On the entropy at 298 K, maximum zone-centre phonon frequency without LO shift and density of crystals that contain antimony

Set out below are the entropy at 298 K, maximum zone-centre phonon frequency without LO shift and density of 18 crystals that contain antimony. Every value was calculated with UPET, using PET-OMAD-S.

| crystal | structure | entropy at 298 K (J/(K·mol of atoms)) | max. phonon at Γ, no LO shift (cm⁻¹) | density (g/cm³) |
|---|---|---|---|---|
| AlB2SbP2 | P3m1 | 19.0 | 705.9 | 3.9 |
| AlGa2SbP2 | I-4m2 | 29.3 | 408.1 | 4.3 |
| Li2PtSb | F-43m | 31.8 | 369.4 | 8.9 |
| Al4Sb3As | P-43m | 31.8 | 350.3 | 4.1 |
| Ga4SbAs2P | R3m | 33.2 | 347.7 | 5.2 |
| Al3InSb4 | P-43m | 35.7 | 316.0 | 4.7 |
| InAlSb2 | P-4m2 | 38.7 | 303.1 | 5.0 |
| In4SbAs2P | P-42m | 39.2 | 285.7 | 5.5 |
| Mg3Sb2 | P-3m1 | 37.2 | 242.7 | 4.1 |
| TiRhSb | half-Heusler | 31.3 | 220.3 | 8.1 |
| Ta3Sb | Pm-3n | 37.1 | 218.5 | 15.3 |
| ZnSnSb2 | I-42d | 43.1 | 203.2 | 5.7 |
| CaAuSb | half-Heusler | 41.7 | 201.3 | 7.9 |
| GaInSb2 | P-4m2 | 42.1 | 198.9 | 5.6 |
| CaCd2Sb2 | P-3m1 | 45.3 | 166.2 | 6.1 |
| SrAuSb | P6_3/mmc | 47.6 | 156.3 | 8.3 |
| KCdSb | P4/nmm | 47.2 | 142.8 | 4.9 |
| SrCd2Sb2 | P-3m1 | 48.5 | 139.7 | 6.2 |

On the whole, crystals with a higher maximum zone-centre phonon frequency without LO shift have a lower entropy at 298 K, though the tendency is not without exceptions. The tendency does not hold for Al3InSb4 and TiRhSb. Although the maximum zone-centre phonon frequency without LO shift of Al3InSb4 is higher (316.0 cm⁻¹ as against 220.3 cm⁻¹), its entropy at 298 K of 35.7 J/(K·mol of atoms) is higher than the 31.3 J/(K·mol of atoms) of TiRhSb. A mean maximum zone-centre phonon frequency without LO shift of 436.9 cm⁻¹ is found for the 4 crystals that contain phosphorus, and one of 230.6 cm⁻¹ for the remaining crystals.